**Crystals of three elements: minimum optical phonon frequency and bulk modulus**

Using PBE as implemented in VASP 6.6.1, we obtain the minimum optical phonon frequency and bulk modulus of 12 crystals of three elements, shown in the table.

```
crystal,min. optical phonon at Γ (cm⁻¹),bulk modulus (GPa)
YTi3N4 (Pm-3m),159,229.89
Zr3GeO8 (P2/m),99,196.96
GeSiC2 (P6_3mc),124,191.78
V6NiCu (Pm-3),147,189.03
Ta2AsP (P-6m2),148,186.86
TiCoSb (half-Heusler),227,141.68
NbVAs4 (Cm),123,122.42
NiPt3S4 (Pmmm),51,121.35
Si6GeSn (P-42m),83,75.25
GaInP2 (P-4m2),80,66.60
AlInSe3 (R32),56,64.16
Al4BiSb3 (P-4m2),43,46.80
```

YTi3N4 has the highest bulk modulus in the table (229.89 GPa), and Al4BiSb3 has the lowest bulk modulus (46.80 GPa). The data show a broad trend in which the bulk modulus is higher where the minimum optical phonon frequency is higher. The tendency does not hold for TiCoSb and Zr3GeO8. With a minimum optical phonon frequency of 227 cm⁻¹, TiCoSb exceeds Zr3GeO8 (99 cm⁻¹) in this respect, but its bulk modulus of 141.68 GPa is lower than that of Zr3GeO8, which is 196.96 GPa.